**Calculated minimum optical phonon frequency and lattice parameter a for crystals of space group I4mm that contain nitrogen**

We calculated the minimum optical phonon frequency and lattice parameter a of 16 crystals of space group I4mm that contain nitrogen with MACE-MPA-0, using MACE 0.3.16. The results are collected in the table.

| crystal | min. optical phonon at Γ (cm⁻¹) | a (Å) |
|---|---|---|
| HfVCrN3 | 96 | 3.03 |
| ZrTi5CrN7 | 76 | 3.04 |
| ZrTi3CrN5 | 99 | 3.05 |
| HfTiMoN3 | 91 | 3.09 |
| HfTi2CN2 | 142 | 3.10 |
| ZrTi2N2O | 121 | 3.10 |
| Sc4AlIn2N7 | −199 | 3.21 |
| YSc3AlN5 | −258 | 3.25 |
| Sc4In2BN7 | −586 | 3.25 |
| YSc3Ga3N7 | −292 | 3.26 |
| Lu2AlGa2N5 | −284 | 3.26 |
| YSc3GaN5 | −198 | 3.28 |
| YScInN3 | 105 | 3.35 |
| HfTiN2O | 154 | 3.93 |
| ZrHfN2O | 130 | 4.04 |
| Hf3VCN3 | 128 | 4.49 |

Of the crystals in the table, HfTiN2O had the highest minimum optical phonon frequency (154 cm⁻¹) and Sc4In2BN7 the lowest minimum optical phonon frequency (−586 cm⁻¹). In this table, the lattice parameter a and the minimum optical phonon frequency showed no clear relation to each other. Averaged over the 6 crystals that contain scandium, the minimum optical phonon frequency was −238 cm⁻¹. For the remaining crystals the mean was 75 cm⁻¹. A negative entry in the phonon table marked an imaginary frequency, and such an entry showed that the structure was not stable in this form.